## Results for crystals that contain silicon: volume per atom and minimum optical phonon frequency

We ran r2SCAN calculations in VASP 6.6.1 for 6 crystals that contain silicon, and the table shows the resulting volume per atom and minimum optical phonon frequency.

```
crystal,volume per atom (Å³),min. optical phonon at Γ (cm⁻¹)
Si4Ge3Sn (Pmm2),22.680,78.0
LaRu2Si2 (I4/mmm),17.894,120.3
RuSi2 (fluorite),14.918,259.7
FeSi2 (P4/mmm),12.230,237.7
MgSiN2 (R3m),10.796,214.8
MgSiN2 (I-42d),10.541,304.5
```

The highest minimum optical phonon frequency in this set belongs to MgSiN2 (I-42d) (304.5 cm⁻¹). The lowest belongs to Si4Ge3Sn (78.0 cm⁻¹). There is a general trend in the table for the minimum optical phonon frequency to be lower where the volume per atom is larger. The trend does not hold for RuSi2 and MgSiN2 (R3m). RuSi2 has a larger volume per atom than MgSiN2 (R3m) (14.918 Å³ and 10.796 Å³). Its minimum optical phonon frequency of 259.7 cm⁻¹ is still higher than the 214.8 cm⁻¹ of MgSiN2 (R3m).